The table lists effective hole mass and effective electron mass for 12 crystals that contain hafnium. All values were calculated with PBE+U in SIESTA. All structures come from an earlier relaxation with PBEsol.

```
crystal            hole mass (mₑ)  electron mass (mₑ)
HfGeSn2O8 (Pm)                2.5               0.322
HfGeO4 (Cmmm)                 1.7               0.339
HfGeO4 (P-42_1m)              1.9               0.429
Sr2HfSnO6 (P4/m)              1.1               0.457
Sr2ZrHfO6 (P4/m)              1.2               0.508
Ba3HfAl2O8 (Cm)               1.8               0.530
KLaHf2O6 (Amm2)               1.3               0.634
Sr2HfTiO6 (P4/m)              1.2               0.649
HfSi2GeO8 (Pm)                5.3               0.666
SrHfTiPbO6 (Pmmm)             0.5               0.711
SrMgHfTiO6 (Pmm2)             1.7               0.787
KHf2BiO6 (Amm2)               1.8               1.068
```

The largest effective electron mass belongs to KHf2BiO6. The smallest belongs to HfGeSn2O8. Between the effective electron mass and the effective hole mass, this table shows no clear connection. For the 4 crystals that contain germanium, the mean effective electron mass is 0.439 mₑ. For the rest it is 0.668 mₑ. The calculations say nothing about whether each crystal can be made. Some are only known on paper.